**Table of elastic constant C13 and lattice parameter a for crystals of space group P3m1 that contain arsenic**

Listed below are the calculated elastic constant C13 and lattice parameter a of 14 crystals of space group P3m1 that contain arsenic. All values come from MACE-MPA-0 calculations carried out in MACE 0.3.16.

| crystal | C13 (GPa) | a (Å) |
|---|---|---|
| Li3Ag3SbAs | 22 | 4.62 |
| BaInAuAs2 | 26 | 4.53 |
| SrAl2InAs | 28 | 4.43 |
| Ga2InSbAs2 | 28 | 4.29 |
| Ga6As5P | 36 | 4.03 |
| MgGeAsN | 37 | 3.68 |
| Ga2InAsP2 | 38 | 4.07 |
| Al3In3AsP5 | 43 | 4.07 |
| AlInBAs3 | 45 | 3.97 |
| Al5BAs6 | 46 | 3.95 |
| Al2Ga4As5N | 46 | 3.94 |
| In4SbAsN2 | 53 | 3.99 |
| Al3As2P | 54 | 3.98 |
| CoCuSbAs | 65 | 3.88 |

The highest elastic constant C13 in the table belongs to CoCuSbAs, at 65 GPa, and the lowest to Li3Ag3SbAs, at 22 GPa. The table shows a tendency for the elastic constant C13 to be lower in crystals whose lattice parameter a is larger. An exception is found in In4SbAsN2 and MgGeAsN: although the lattice parameter a of In4SbAsN2 is larger (3.99 Å against 3.68 Å), its elastic constant C13 is higher than that of MgGeAsN (53 GPa against 37 GPa).